## Log entry, films with (11-20) faces: electron affinity, ionisation energy and band gap

For this entry we calculated the electron affinity, ionisation energy and band gap of 8 films with (11-20) faces, using HSE06 as implemented in VASP. The crystal structures were relaxed beforehand with PBEsol, not with the method used for these values.

| crystal | crystal structure | film | electron affinity (eV) | ionisation energy (eV) | band gap (eV) |
|---|---|---|---|---|---|
| KScO2(11-20) | R-3m | 4.8 Å | 1.241 | 4.5 | 3.265 |
| AlBN2(11-20) | P3m1 | 7.1 Å | 2.130 | 5.8 | 3.623 |
| SnPbSeS(11-20) | R3m | 12.6 Å | 3.321 | 5.0 | 1.649 |
| CuCl(11-20) | wurtzite | 7.4 Å | 3.500 | 6.5 | 3.023 |
| GeSn2Te2S(11-20) | P3m1 | 4.2 Å | 3.532 | 5.1 | 1.545 |
| GaTlAsP(11-20) | R3m | 8.3 Å | 3.890 | 5.4 | 1.465 |
| Mg3Te2S(11-20) | P-3m1 | 10.0 Å | 3.915 | 5.1 | 1.198 |
| GaInAsP(11-20) | R3m | 6.1 Å | 4.539 | 5.5 | 0.927 |

The largest band gap belongs to AlBN2(11-20), with 3.623 eV, and the smallest band gap to GaInAsP(11-20), with 0.927 eV. Crystals with a larger electron affinity tend to have a smaller band gap, though this is a tendency and not a strict rule. For AlBN2(11-20) and KScO2(11-20) the rule breaks down. The electron affinity is 2.130 eV for AlBN2(11-20) and 1.241 eV for KScO2(11-20), while the band gap is 3.623 eV for AlBN2(11-20) and 3.265 eV for KScO2(11-20), so the band gap of AlBN2(11-20) is larger. For CuCl(11-20) the electron affinity is 3.500 eV and the band gap is 3.023 eV. For GeSn2Te2S(11-20) the electron affinity is almost the same, 3.532 eV, but the band gap is 1.545 eV. Averaged over the 3 crystals that contain sulfur, the band gap is 1.464 eV, compared with 2.461 eV for the remaining ones.